### Results for films with (110) faces: ionisation energy, electron affinity and band gap

The values in this table were calculated, not taken from elsewhere: ionisation energy, electron affinity and band gap for 7 films with (110) faces, from PBE runs in VASP 6.6.1.

| crystal | crystal structure | film | ionisation energy (eV) | electron affinity (eV) | band gap (eV) |
|---|---|---|---|---|---|
| LiCuH2(110) | I-42d | 6.0 Å | 4.26 | 2.6 | 1.7 |
| ZnSnSb2(110) | I-42d | 4.5 Å | 4.80 | 4.3 | 0.5 |
| Al3As2P(110) | – | 12 Å, P at the surface | 5.39 | 4.3 | 1.0 |
| Si(110) | Ia-3 | 7.1 Å, H-capped | 4.71 | 3.6 | 1.1 |
| YSc2GaIn2N6(110) | – | 10 Å, Ga at the surface | 4.57 | 4.1 | 0.5 |
| Li2O(110) | antifluorite | 14.7 Å | 4.88 | 1.4 | 3.4 |
| AlAs(110) | zinc blende | 4.1 Å | 5.63 | 3.7 | 1.9 |

Crystals with a larger band gap mostly had a smaller electron affinity. This did not hold for Al3As2P(110) compared with YSc2GaIn2N6(110). With a larger band gap of 1.0 eV against 0.5 eV, Al3As2P(110) still had a larger electron affinity, 4.3 eV against 4.1 eV.